## Defect formation energy and density of states near the Fermi level of point defects in crystals that contain tungsten

The table below gives the defect formation energy and density of states near the Fermi level of 9 point defects in crystals that contain tungsten. All values were obtained from PBEsol calculations carried out in the unnamed plane-wave code.

| crystal | crystal structure | defect | defect formation energy (eV) | DOS within 0.4 eV of the Fermi level (states/eV per atom) |
|---|---|---|---|---|
| NbWCN | Pmm2 | C-on-N antisite, cell of 32 atoms | 1.4 | 0.2 |
| WB4 | Immm | B vacancy, +1.5% biaxial strain in the (001) plane, cell of 39 atoms | 2.3 | 0.2 |
| NbAl6W | P4/mmm | Al vacancy (next to 8 Al, 2 Nb and 2 W), cell of 31 atoms | 1.3 | 0.3 |
| WMo7N8 | Pmm2 | Mo vacancy (site 1 of 5), cell of 31 atoms | 1.4 | 0.4 |
| TiIr2WO8 | Immm | O vacancy (next to 2 Ir and 1 Ti), cell of 23 atoms | 3.7 | 0.4 |
| W2MoN3 | P-6m2 | B interstitial, +2% biaxial strain in the (0001) plane, cell of 25 atoms | 1.3 | 0.4 |
| ZrHfWMo3 | R3m | Mo-on-Hf antisite, cell of 24 atoms | 1.7 | 0.6 |
| Ta3WMo2 | Amm2 | Ta vacancy (next to 2 Mo, 4 Ta and 2 W), cell of 35 atoms | 4.0 | 0.7 |
| RuW | WC type | Ru-on-W antisite, cell of 36 atoms | -0.4 | 0.8 |

The Ta vacancy in Ta3WMo2 shows the highest defect formation energy (4.0 eV) and the Ru-on-W antisite in RuW the lowest (-0.4 eV). The density of states near the Fermi level gives no useful indication of the defect formation energy for the crystals listed here.

All defects are treated in the neutral charge state, with the elemental phases as the reservoirs for added or removed atoms.